## Crystals that contain carbon: computed density and formation energy

Below you find the density and formation energy for 9 crystals that contain carbon. The numbers are calculated values. We used PBE in VASP.

```
crystal,structure,density (g/cm³),formation energy (eV/atom)
ScZnAuC2,P-4m2,7.21,0.85
SiC,C2/c,3.03,0.44
TaGaC2,P3m1,8.25,0.32
AlBC,P-6m2,2.82,0.17
InC6,P6/mmm,2.76,0.04
Ti4Al2CN,P-3m1,4.14,-0.96
Zr3Ti3V2C4N4,P2/m,6.05,-1.17
Zr3CN2,C2/m,6.97,-1.52
ZrHf5C2N4,Cmmm,12.22,-1.55
```

In this table, the density and the formation energy show no clear relation.